Distance to the site's neighbours and change in volume per atom of point defects in crystals that contain oxygen

For 7 point defects in crystals that contain oxygen, the table gives the distance to the site's neighbours and change in volume per atom as calculated with rev-vdW-DF2 in VASP 6.6.1.

```json
[
  {"crystal": "CuSn5O6", "crystal structure": "P4mm", "defect": "20% Ga", "mean distance to neighbours (Å)": 2.064, "change in volume (%)": -3.02},
  {"crystal": "BaSnO3", "crystal structure": "cubic perovskite", "defect": "12.5% K", "mean distance to neighbours (Å)": 2.991, "change in volume (%)": -0.14},
  {"crystal": "MnH2O2", "crystal structure": "C2/m", "defect": "Cu-doped, cell of 30 atoms", "mean distance to neighbours (Å)": 2.202, "change in volume (%)": -1.45},
  {"crystal": "SnO", "crystal structure": "P4/nmm", "defect": "25% Ga, +2.4% biaxial strain in the (001) plane", "mean distance to neighbours (Å)": 2.107, "change in volume (%)": -3.13},
  {"crystal": "Mg2CdSnO4", "crystal structure": "Pm", "defect": "Ga-doped, cell of 32 atoms", "mean distance to neighbours (Å)": 1.976, "change in volume (%)": 1.60},
  {"crystal": "TiBrO", "crystal structure": "Pmmn", "defect": "25% Te", "mean distance to neighbours (Å)": 2.620, "change in volume (%)": 5.74},
  {"crystal": "NiH2O2", "crystal structure": "P-3m1", "defect": "16.7% N, +0.75% biaxial strain in the (0001) plane", "mean distance to neighbours (Å)": 1.033, "change in volume (%)": 0.88}
]
```

Highest value of change in volume per atom: TiBrO with 25% Te, 5.74 %. Lowest value: SnO with 25% Ga, -3.13 %. In this table, the distance to the site's neighbours and the change in volume per atom show no clear relation. Averaged over the 4 crystals that contain tin, the change in volume per atom is -1.17 %. Averaged over the others, it is 1.72 %.